# Crystals of space group Amm2 that contain oxygen: volume per atom and density

Calculated values of volume per atom and density follow for 15 crystals of space group Amm2 that contain oxygen. Method: PBE+D3(BJ). Program: VASP. Unlike the other columns, mean atomic mass is not a calculated value. It is set by the formula.

```
crystal     volume per atom (Å³)  density (g/cm³)  mean atomic mass (u)
Li3AgO8                   11.246              3.2                 21.39
MgGeO2                    11.576              4.6                 32.23
MgCuO2                    10.144              4.9                 29.96
MgZnGe4O10                11.048              5.1                 33.76
MgSn3O4                   17.314              5.3                 55.55
MgSnO2                    13.582              5.3                 43.75
Cu3AgO8                   10.625              5.6                 35.54
ZrHfSi2O8                 11.106              5.7                 37.82
CdNiO4                    10.795              6.0                 39.18
CdSn3O4                   17.198              6.4                 66.57
Cu3AuO8                   10.981              6.5                 42.97
Sn3PbO4                   18.115              7.2                 78.42
MgPbO2                    14.237              7.7                 65.88
Bi4BrCl3O4                19.239              7.8                 90.51
AgAu3O8                   13.528              8.5                 68.90
```

The volume per atom ranges from 10.144 Å³ for MgCuO2 to 19.239 Å³ for Bi4BrCl3O4. Crystals with a higher mean atomic mass mostly have a larger volume per atom as well. An exception: Cu3AgO8 has a higher mean atomic mass than Li3AgO8 (35.54 u, 21.39 u), but a smaller volume per atom (10.625 Å³, 11.246 Å³). The 4 crystals that contain tin have a mean volume per atom of 16.552 Å³. The others average 12.230 Å³.